**Data set: density of states near the Fermi level, mean nearest-neighbour distance and density of crystals of space group R-3m**

The table below gives calculated density of states near the Fermi level, mean nearest-neighbour distance and density for 10 crystals of space group R-3m, obtained with PBEsol as implemented in VASP 6.6.1. The column giving mean atomic mass is obtained from each formula and is not an outcome of the calculations.

```
crystal     DOS within 0.2 eV of the Fermi level (states/eV per atom)  mean nearest-neighbour distance (Å)  mean atomic mass (u)  density (g/cm³)
VMn4Cr2W                                                        1.314                                 2.41                 69.82             10.1
ZrNbH4                                                          0.344                                 1.97                 31.36              6.3
Ni4CuPdSn2                                                      0.554                                 2.52                 80.27             10.1
NaWO2                                                           0.221                                 2.18                 59.71              9.6
Ti4TaC5                                                         0.220                                 2.16                 43.25              7.1
TlBi                                                            0.595                                 3.45                206.68             11.5
Au                                                              0.291                                 2.86                196.97             19.2
InNi                                                            0.496                                 2.65                 86.76              9.1
BePbS2                                                          0.088                                 2.52                 70.08              6.4
Os6GeAs                                                         0.881                                 2.52                161.12             18.5
```

In most cases, the entries with a higher density are also those with a higher mean atomic mass. VMn4Cr2W and InNi go against this tendency. The density of VMn4Cr2W is higher (10.1 g/cm³ compared with 9.1 g/cm³), but its mean atomic mass, at 69.82 u, is lower than the 86.76 u of InNi. Although the atoms of InNi are heavier than those of VMn4Cr2W, each occupies more space (15.8 Å³ against 11.5 Å³), and this is why InNi has the lower density. The values of density span from 6.3 g/cm³ (ZrNbH4) up to 19.2 g/cm³ (Au).